**Computed values for crystals that contain titanium: Poisson's ratio and elastic constant C44**

The following table gathers 7 crystals that contain titanium. For each of them, the Poisson's ratio and elastic constant C44 were obtained by calculation with LDA in GPAW.

```
crystal                    Poisson's ratio  C44 (GPa)
TiNiGe (half-Heusler)                0.267        105
PbTiO3 (cubic perovskite)            0.283        103
Ti3InC (Pm-3m)                       0.252         89
TiRhAs (half-Heusler)                0.351         78
TiAlAu (half-Heusler)                0.308         77
TiRhSb (half-Heusler)                0.335         67
TiSiO4 (F-43m)                       0.402         34
```

The elastic constant C44 tends to run against the Poisson's ratio. Crystals whose Poisson's ratio is higher mostly show a lower elastic constant C44, though not in every case. One departure from the rule is found in TiNiGe, whose Poisson's ratio of 0.267 is higher than the 0.252 of Ti3InC, while its elastic constant C44 of 105 GPa is higher than the 89 GPa of Ti3InC.